Lattice parameter a and longitudinal speed of sound for a set of crystals with the antifluorite structure

The lattice parameter a and longitudinal speed of sound listed here for 14 crystals with the antifluorite structure are calculated values. We obtained them with PET-OMAD-S in UPET.

```
crystal   a (Å)  longitudinal speed of sound (km/s)
Rb2Se    7.9512                               2.509
Rb2S     7.6730                               3.121
K2Se     7.6123                               3.337
Na2Te    7.2533                               3.243
Ca2Si    7.0850                               5.993
Mg2Pb    6.8264                               3.698
In2Pt    6.3744                               3.509
In2Pd    6.3594                               3.539
Ga2Au    6.0805                               3.172
Li2Se    5.9473                               4.730
Pd2Si    5.6505                               4.983
Na2O     5.5406                               6.061
Be2B     4.5578                              12.521
Be2C     4.3148                              13.950
```

Of the crystals listed, Be2C has the highest longitudinal speed of sound (13.950 km/s) and Rb2Se the lowest (2.509 km/s). As a rule, the longitudinal speed of sound is lower where the lattice parameter a is larger. This is a tendency, not a strict law. Ca2Si and Ga2Au are an example where the tendency fails: the lattice parameter a of Ca2Si is larger (7.0850 Å against 6.0805 Å), and still its longitudinal speed of sound, 5.993 km/s, is higher than the 3.172 km/s found for Ga2Au.